# Table of mean nearest-neighbour distance and density of states near the Fermi level for a set of single layers that contain selenium

Using SIESTA 5.4.2 with PBE, we computed the mean nearest-neighbour distance and density of states near the Fermi level for a set of 15 single layers that contain selenium, listed in the table that follows.

| crystal | mean nearest-neighbour distance (Å) | DOS within 0.2 eV of the Fermi level (states/eV per atom) |
|---|---|---|
| Ni2TeSe | 2.440 | 1.60 |
| Pd2TeSe | 2.571 | 1.11 |
| GaAgSeS | 2.496 | 0.91 |
| Pt2TeSe | 2.581 | 0.68 |
| TiWTeSe3 | 2.616 | 0.58 |
| VMoSe2S2 | 2.432 | 0.58 |
| NbWSe4 | 2.589 | 0.57 |
| NbWSeS3 | 2.466 | 0.53 |
| MoSe2 | 2.569 | 0.46 |
| HfVSe2S2 | 2.487 | 0.45 |
| ReWTeSe3 | 2.589 | 0.43 |
| TaSnSe2S2 | 2.579 | 0.42 |
| VPtSe2S2 | 2.455 | 0.41 |
| HfSnTe2Se2 | 2.784 | 0.26 |
| Ge3Se5S | 2.564 | 0.22 |

Across this set, knowing the mean nearest-neighbour distance of a crystal says little about its density of states near the Fermi level. Close in mean nearest-neighbour distance (2.571 Å and 2.564 Å), Pd2TeSe and Ge3Se5S still end up well apart in density of states near the Fermi level (1.11 states/eV per atom and 0.22 states/eV per atom). Among these crystals, HfSnTe2Se2 has the largest mean nearest-neighbour distance, at 2.784 Å, while VMoSe2S2 has the smallest mean nearest-neighbour distance, at 2.432 Å.